The table lists the band gap and electron affinity of 13 films with (11-20) faces, calculated with r2SCAN in GPAW 26.7.0.

| crystal | crystal structure | film | band gap (eV) | electron affinity (eV) |
|---|---|---|---|---|
| AlBN2(11-20) | P3m1 | 7.1 Å | 2.98 | 2.1 |
| SiSn(11-20) | wurtzite | 6.3 Å, H-capped | 2.24 | 3.0 |
| NaBeAs(11-20) | P6_3/mmc | 9.6 Å | 1.94 | 2.8 |
| InAs(11-20) | wurtzite | 10.7 Å | 1.14 | 4.1 |
| Ge2SnTe2Se(11-20) | P3m1 | 8.4 Å | 0.93 | 4.1 |
| AlInSbP(11-20) | R3m | 10.7 Å | 1.11 | 4.1 |
| Zn2CdSeS2(11-20) | P3m1 | 7.9 Å | 2.35 | 3.8 |
| BaAgAs(11-20) | P6_3/mmc | 4.6 Å | 1.02 | 2.4 |
| AlSb(11-20) | wurtzite | 6.5 Å | 0.86 | 4.5 |
| LiBC(11-20) | P6_3/mmc | 6.9 Å | 1.35 | 3.2 |
| Ge(11-20) | P6_3/mmc | 10.0 Å, H-capped | 1.34 | 3.3 |
| CdPbTeS(11-20) | R3m | 8.4 Å | 1.49 | 3.6 |
| In3AsP2(11-20) | P3m1 | 6.3 Å | 0.86 | 4.5 |

For the 3 entries that contain indium, the mean electron affinity comes to 4.2 eV. For the rest it is 3.3 eV. The electron affinity and the band gap broadly move in opposite directions across the table. Zn2CdSeS2(11-20) and BaAgAs(11-20) depart from this. Zn2CdSeS2(11-20) has the larger electron affinity (3.8 eV against 2.4 eV), yet its band gap is larger (2.35 eV against 1.02 eV).